This table collects calculated band gaps for 16 crystals that contain oxygen, obtained with optB88-vdW as implemented in SIESTA 5.4.2. Geometries come from an earlier relaxation with PBE. From the formula alone follows the mean atomic mass, so this column is not a calculated result.

| crystal | structure | mean atomic mass (u) | band gap (eV) |
|---|---|---|---|
| BiSbSe2O2 | Cmmm | 87 | 0.000 |
| LiPb2IO6 | Fm-3m | 64 | 2.012 |
| La2LuAlO6 | P4/mmm | 58 | 1.355 |
| LuAlO3 | P-3m1 | 50 | 3.086 |
| HfSiO4 | I4_1/amd | 45 | 5.148 |
| InGaZnO4 | R3m | 45 | 1.163 |
| YNbO4 | C2/c | 41 | 3.578 |
| Mg3CdGe4O8 | Pm | 38 | 1.342 |
| LaLuSc2Al4O12 | C2/m | 35 | 3.660 |
| NaLiNb2O6 | R3 | 31 | 3.168 |
| Ti2O3 | R-3c | 29 | 0.000 |
| SiGeO4 | C222_1 | 27 | 4.094 |
| SiGeO4 | C2 | 27 | 4.102 |
| Al2SiO5 | C2/c | 20 | 5.491 |
| SiO2 | I-4 | 20 | 6.157 |
| SiO2 | P3_121 | 20 | 5.646 |

In general, a higher mean atomic mass goes with a smaller band gap in this table, though not in every case. One case against the tendency: LuAlO3, with a higher mean atomic mass than Ti2O3 (50 u against 29 u), has a band gap of 3.086 eV, which is larger than the 0.000 eV of Ti2O3. A mean band gap of 5.106 eV holds for the 6 crystals that contain silicon, against 1.936 eV for all others.